Calculated band gap, effective electron mass and effective hole mass of crystals that contain phosphorus

Calculations with LDA in GPAW supply the band gap, effective electron mass and effective hole mass of the 9 crystals that contain phosphorus shown below. All structures used here were first relaxed with r2SCAN. The column of mean atomic mass is derived from the chemical formulae rather than from the calculations.

| crystal | structure | band gap (eV) | electron mass (mₑ) | hole mass (mₑ) | mean atomic mass (u) |
|---|---|---|---|---|---|
| B2PN | P-4m2 | 1.1 | 0.33 | 0.32 | 17 |
| AlB2PN2 | I-4m2 | 1.1 | 0.34 | 0.39 | 18 |
| AlBP2 | P3m1 | 0.5 | 0.42 | 0.43 | 25 |
| GaBP2 | R3m | 0.4 | 0.31 | 0.26 | 36 |
| Al6SbAs3P2 | Cm | 1.0 | 0.21 | 0.31 | 48 |
| BiPO4 | Cmcm | 3.6 | 0.54 | 0.73 | 51 |
| Al2Ga4SbAs3P2 | Cm | 0.4 | 0.09 | 0.17 | 62 |
| AlIn3AsP3 | P3m1 | 0.4 | 0.05 | 0.12 | 67 |
| AlIn3As2P2 | Cmm2 | 0.5 | 0.04 | 0.11 | 73 |

- Of the crystals in the table, BiPO4 has the largest effective hole mass, at 0.73 mₑ, and AlIn3As2P2 the smallest, at 0.11 mₑ.
- As a rule, the effective electron mass and the effective hole mass rise together in this table, although individual crystals may depart from this.
- An exception is found in GaBP2 and Al6SbAs3P2. The effective electron mass of GaBP2 is larger (0.31 mₑ against 0.21 mₑ), but its effective hole mass, at 0.26 mₑ, is smaller than that of Al6SbAs3P2, at 0.31 mₑ.
- Taking separately the 4 crystals that contain arsenic, one obtains a mean effective hole mass of 0.18 mₑ. The remaining crystals give 0.43 mₑ.